Values for Drude plasma energy, mean nearest-neighbour distance and electron–phonon coupling constant of 6 crystals that contain silicon come from r2SCAN calculations run in the unnamed code.

| crystal | Drude plasma energy (eV) | mean nearest-neighbour distance (Å) | electron–phonon coupling λ |
|---|---|---|---|
| CaSi2 (CdI2 type) | 3.0 | 2.606 | 0.2 |
| TiTaSi4 (F222) | 4.3 | 2.533 | 0.2 |
| HfWSi (Ima2) | 2.8 | 2.600 | 0.3 |
| Ta2Si (I4/mcm) | 3.6 | 2.594 | 0.4 |
| Zr3MoSi2 (Fmm2) | 3.5 | 2.692 | 0.4 |
| TiVSi (P4/nmm) | 4.0 | 2.470 | 0.4 |

Crystals with a higher Drude plasma energy mostly have a smaller mean nearest-neighbour distance. Zr3MoSi2 breaks the pattern relative to HfWSi, with a higher Drude plasma energy (3.5 eV vs 2.8 eV) but a larger mean nearest-neighbour distance (2.692 Å vs 2.600 Å).